## Calculated density, volume per atom and formation energy of crystals of space group Pc

This entry collects the density, volume per atom and formation energy of 9 crystals of space group Pc. The values are results of r2SCAN calculations performed with the unnamed plane-wave code. The values of mean atomic mass are taken from the formula of each crystal and were not calculated.

| crystal | density (g/cm³) | volume per atom (Å³) | formation energy (eV/atom) | mean atomic mass (u) |
|---|---|---|---|---|
| WMoO4 | 8.63 | 11.03 | -2.1204 | 57.30 |
| ZrWO4 | 8.49 | 11.05 | -2.7007 | 56.51 |
| La2ZnAg2Sn | 7.47 | 25.11 | -0.4574 | 112.94 |
| La2ZnCu2Sn | 7.05 | 23.11 | -0.4124 | 98.17 |
| YIn3O6 | 6.90 | 12.74 | -2.3061 | 52.94 |
| ZrSnO4 | 6.41 | 11.82 | -2.7661 | 45.66 |
| TaBiP4O10 | 4.74 | 14.76 | -1.7985 | 42.11 |
| AlGaGeO5 | 4.39 | 11.78 | -2.3549 | 31.17 |
| TaSbP4O10 | 4.17 | 14.60 | -1.7906 | 36.66 |

At the upper end of the range in formation energy stands La2ZnCu2Sn, with -0.4124 eV/atom. At the lower end stands ZrSnO4, with -2.7661 eV/atom. As a rule, the formation energy and the volume per atom rise together in this table, although individual crystals may depart from this.

The tendency does not hold for WMoO4 and ZrSnO4. With a formation energy of -2.1204 eV/atom, WMoO4 lies above ZrSnO4 at -2.7661 eV/atom, yet the volume per atom of WMoO4 is smaller, with 11.03 Å³ against 11.82 Å³. Averaged over the 3 crystals that contain tin, the formation energy amounts to -1.2120 eV/atom. For the others, the average is -2.1785 eV/atom.